The effective hole mass, minimum direct gap and formation energy of 15 crystals of four elements are tabulated below. I obtained them from calculations with PBE, carried out in VASP.

| crystal | structure | hole mass (mₑ) | minimum direct gap (eV) | formation energy (eV/atom) |
|---|---|---|---|---|
| ZrHfSi2O8 | I-4 | 1.545 | 4.454 | −3.094 |
| Al7InAs3P5 | Cm | 0.302 | 1.630 | −0.521 |
| Al3GaAs3P | Cm | 0.219 | 1.393 | −0.477 |
| ScSnSe2I | I-4m2 | 0.320 | 0.710 | −0.900 |
| Y2ScAl2N5 | C2/m | 0.442 | 1.500 | −1.366 |
| Al3In2As3N8 | Pm | 1.070 | 0.815 | −0.145 |
| HfZnTl2S4 | C2/m | 0.601 | 1.380 | −0.861 |
| Zn3Cd5SeS7 | R3m | 0.365 | 1.066 | −0.666 |
| BaSrTi2O6 | R3m | 1.374 | 2.354 | −3.121 |
| Na2TaNbO6 | C2/c | 2.463 | 3.924 | −2.562 |
| NaLiH2S2 | Pccm | 1.273 | 3.392 | −0.721 |
| AlGa3In3P7 | R3m | 0.190 | 0.690 | −0.337 |
| NaNb2HO6 | R3 | 2.274 | 2.908 | −2.176 |
| Mg2PbSe2S | P-3m1 | 0.352 | 1.546 | −1.011 |
| SiPbB2O6 | R-3 | 1.574 | 4.658 | −2.238 |

The minimum direct gap ranges from 0.690 eV for AlGa3In3P7 to 4.658 eV for SiPbB2O6. Crystals with a larger minimum direct gap tend to have a larger effective hole mass as well, though not in every case. One exception is Al7InAs3P5: its minimum direct gap is larger than that of Al3In2As3N8 (1.630 eV against 0.815 eV), yet its effective hole mass is smaller (0.302 mₑ against 1.070 mₑ). The 5 crystals that contain oxygen have a mean minimum direct gap of 3.660 eV. For the others the mean is 1.412 eV. Whether all of these crystals can actually be made is not something these calculations show. Some of them exist only on paper.